For 9 crystals of space group Fm-3m, the table gives mean nearest-neighbour distances. Everything in it was computed with PBEsol+D3(BJ) in SIESTA. The values for mean atomic mass follow from the formula alone and weren't calculated.

| crystal | mean atomic mass (u) | mean nearest-neighbour distance (Å) |
|---|---|---|
| Sr6SnPbO2 | 88.4 | 2.73 |
| Cs2InTlF6 | 69.9 | 2.38 |
| Cs2CuBiF6 | 65.2 | 2.36 |
| Cs2NaLaCl6 | 64.0 | 2.88 |
| Cs2NaBiF6 | 61.2 | 2.44 |
| BaSrGe2O6 | 46.6 | 2.09 |
| Rb2KAsF6 | 39.9 | 2.31 |
| MgZn7O8 | 38.1 | 2.10 |
| KSbF6 | 34.4 | 2.01 |

Crystals with a larger mean nearest-neighbour distance mostly have a higher mean atomic mass as well, though not in every case. It doesn't hold for Cs2NaLaCl6 and Cs2InTlF6. With 2.88 Å against 2.38 Å, Cs2NaLaCl6 has the larger mean nearest-neighbour distance of the two, yet its mean atomic mass (64.0 u) is lower than that of Cs2InTlF6 (69.9 u). A further case is Cs2NaBiF6 versus Cs2CuBiF6: with 2.44 Å against 2.36 Å, Cs2NaBiF6 has a larger mean nearest-neighbour distance, but with 61.2 u against 65.2 u, its mean atomic mass is lower. At the top end for mean nearest-neighbour distance is Cs2NaLaCl6 with 2.88 Å. At the bottom is KSbF6 with 2.01 Å.